This table gives calculated values of the density, volume per atom and formation energy for 12 crystals of two elements. The calculations used r2SCAN+rVV10 as implemented in VASP. The mean atomic mass in the table is not a result of the calculations but follows directly from the chemical formula.

```
crystal              mean atomic mass (u)  density (g/cm³)  volume per atom (Å³)  formation energy (eV/atom)
RbBi2 (cubic Laves)                167.81              7.6                 36.70                       -0.35
PdTe2 (CdI2 type)                  120.54              8.1                 24.58                       -0.35
InSb (P4/mmm)                      118.29              6.9                 28.39                        0.03
WGe2 (I4/mmm)                      109.70             12.2                 14.95                        0.07
GeTe (wurtzite)                    100.11              5.0                 33.51                        0.15
GeSn (zinc blende)                  95.67              5.6                 28.39                        0.03
NiSe2 (Pa-3)                        72.21              7.0                 17.06                       -0.29
CrSe2 (Pa-3)                        69.98              6.2                 18.87                       -0.60
Y2O3 (R-3c)                         45.16              5.2                 14.46                       -3.94
Si11Ge (C2)                         31.80              2.6                 20.21                        0.00
MgO (rock salt)                     20.15              3.6                  9.17                       -3.09
SiC (Imm2)                          20.05              3.0                 11.24                        0.17
```

The highest formation energy in the table belongs to SiC (0.17 eV/atom), the lowest to Y2O3 (-3.94 eV/atom). In this table, the formation energy and the volume per atom show no clear relation to each other.